### Crystals of space group I-4: maximum zone-centre phonon frequency without LO shift, density, elastic constant C12 and elastic constant C11

Each row gives the calculated maximum zone-centre phonon frequency without LO shift, density, elastic constant C12 and elastic constant C11 of one of 8 crystals of space group I-4 (PET-OMAD-S, UPET).

```
crystal    max. phonon at Γ, no LO shift (cm⁻¹)  density (g/cm³)  C12 (GPa)  C11 (GPa)
Si9C                                      683.7             2.51      63.73        177
CaMgW2Se8                                 309.3             5.73      48.69         55
AlPS4                                     538.5             2.34       2.16         44
AlHgBiTe4                                 302.8             6.63      30.78         41
AlGaHgTe4                                 326.4             6.09      17.61         40
SiSnS4                                    522.7             3.07       0.50         35
GeSnS4                                    382.1             3.46       0.24         31
TiSnS4                                    418.2             3.18       1.83         21
```

The density mostly falls as the maximum zone-centre phonon frequency without LO shift rises: a higher maximum zone-centre phonon frequency without LO shift tends to come with a lower density. The trend fails for Si9C against AlPS4. With the higher maximum zone-centre phonon frequency without LO shift (683.7 cm⁻¹ against 538.5 cm⁻¹), Si9C has the higher density (2.51 g/cm³ against 2.34 g/cm³).

The highest density belongs to AlHgBiTe4 (6.63 g/cm³), the lowest to AlPS4 (2.34 g/cm³). The 4 crystals that contain sulfur average 3.01 g/cm³ in density, the others 5.24 g/cm³.